# Crystals of space group P6_3/mmc and their mean nearest-neighbour distance and Young's modulus

This table covers 18 crystals of space group P6_3/mmc. It gives their mean nearest-neighbour distance and Young's modulus, calculated with PBEsol. The program was VASP.

| crystal | mean nearest-neighbour distance (Å) | Young's modulus (GPa) |
|---|---|---|
| GaCuSe2 | 2.325 | 34.1 |
| CsF | 2.871 | 13.1 |
| CeIrAs | 2.670 | 68.2 |
| YN | 2.302 | 139.1 |
| LaN | 2.460 | 59.3 |
| Cs2Se | 3.584 | 19.2 |
| TaBeSi | 2.297 | 307.5 |
| K3As | 3.342 | 17.8 |
| WN2 | 1.626 | 592.9 |
| Hf2GaC | 2.416 | 261.5 |
| SrAl2P2 | 2.558 | 110.5 |
| Rh | 2.673 | 393.5 |
| TiAlAu | 2.643 | 160.5 |
| TiBeSi | 2.292 | 261.4 |
| KBeSb | 2.815 | 59.3 |
| KCuTe | 2.882 | 51.1 |
| BaAgSb | 3.042 | 70.3 |
| ScN | 2.134 | 186.3 |

In most cases a higher Young's modulus goes with a smaller mean nearest-neighbour distance. This is a tendency, not a law. Compare Rh and GaCuSe2. The Young's modulus of Rh is higher: 393.5 GPa against 34.1 GPa. But its mean nearest-neighbour distance is larger: 2.673 Å against 2.325 Å.

The Young's modulus ranges from 13.1 GPa for CsF to 592.9 GPa for WN2. The Young's modulus decreases step by step in ScN 186.3 GPa, YN 139.1 GPa, LaN 59.3 GPa. Only one element changes, down the group.